For 11 crystals that contain sulfur, this entry gives reflectance at 589 nm, mean nearest-neighbour distance, refractive index at 193 nm and band gap as obtained from r2SCAN calculations in VASP 6.6.1.

```
crystal     structure  reflectance at 589 nm (%)  mean nearest-neighbour distance (Å)  refractive index at 193 nm  band gap (eV)
Mg2GaAgS4       I-42m                         17                               2.3579                         2.7          2.616
Mg2InAgS4       I-42m                         18                               2.4663                         2.6          2.217
Mg3ZnSe2S2       Cmm2                         15                               2.4299                         2.6          3.007
Na2AlBS4          I-4                         14                               2.1925                         2.5          4.170
GaInS3             Cc                         20                               2.2892                         2.4          1.823
AgGaS2         I4/mcm                         24                               2.3981                         2.2          0.338
Ga2TeS2        I4_1md                         22                               2.3495                         2.0          2.469
MgSn2SeS2      I4/mmm                         44                               2.6660                         1.7          0.653
HgS          P6_3/mmc                         24                               2.5002                         1.6          0.000
Ag4TeSeS4          Cm                         35                               2.6166                         1.4          0.000
Ag4TeSe2S3       C2/m                         43                               2.6605                         1.3          0.000
```

- Between Na2AlBS4, at 14 %, and MgSn2SeS2, at 44 %, lie all other reflectances at 589 nm of the table.
- The reflectance at 589 nm and the band gap mostly move in opposite directions in this table.
- Against the trend, MgSn2SeS2 combines a higher reflectance at 589 nm than HgS (44 % versus 24 %) with a larger band gap (0.653 eV versus 0.000 eV).